**Table: lattice parameter c, mean nearest-neighbour distance and Fermi velocity of crystals of space group P-3m1**

For 7 crystals of space group P-3m1, the table lists lattice parameter c, mean nearest-neighbour distance and Fermi velocity. These are calculated values, obtained with vdW-DF-C09 in SIESTA.

| crystal | c (Å) | mean nearest-neighbour distance (Å) | mean Fermi velocity (×10⁵ m/s) |
|---|---|---|---|
| AlMoN2 | 5.305 | 2.064 | 6.5 |
| AlWN2 | 5.364 | 2.068 | 7.2 |
| ZrAlN2 | 5.378 | 2.146 | 7.1 |
| ZnNiBi2 | 5.048 | 2.658 | 6.5 |
| NiRuBi2 | 5.442 | 2.728 | 4.9 |
| NiPdBi2 | 5.437 | 2.732 | 6.4 |
| NiAuBi2 | 5.405 | 2.740 | 6.0 |

Broadly, the larger the mean nearest-neighbour distance, the lower the Fermi velocity, though the rule is not strict. The trend breaks down for ZrAlN2 and AlMoN2. Although ZrAlN2 has the larger mean nearest-neighbour distance of the two (2.146 Å and 2.064 Å), its Fermi velocity is higher than that of AlMoN2 (7.1 ×10⁵ m/s and 6.5 ×10⁵ m/s). Split the table into the 4 crystals that contain nickel and the rest, and the mean Fermi velocity is 6.0 ×10⁵ m/s in the first group and 6.9 ×10⁵ m/s in the second.